The table below lists the shear modulus and mean nearest-neighbour distance of 16 crystals of space group Pmm2. I calculate all values with MACE-MPA-0 in MACE.

```
crystal       shear modulus (GPa)  mean nearest-neighbour distance (Å)
CsTiSeO                         8                                2.364
AlAg6Sb                        18                                2.896
NaAgGeO3                       22                                1.928
Al2GaInSb4                     23                                2.706
NiIrSiGe                       38                                2.435
BaTi2SnO6                      39                                2.001
ZrCrCu6                        41                                2.587
Zn2Cd2GeSnO8                   48                                2.019
Ti3Co2Ni2Si5                   50                                2.366
B4SbAsP2                       66                                2.038
NiIrSi2                        69                                2.367
Al2Ga2PN3                      70                                1.992
AlCuRh2                        72                                2.587
NbVN2                         127                                2.143
Nb7MoN8                       145                                2.198
ZrHfTi2N4                     153                                2.183
```

AlAg6Sb has the largest mean nearest-neighbour distance in the table, 2.896 Å, and NaAgGeO3 the smallest, 1.928 Å. I see no clear relation between the shear modulus and the mean nearest-neighbour distance in this table.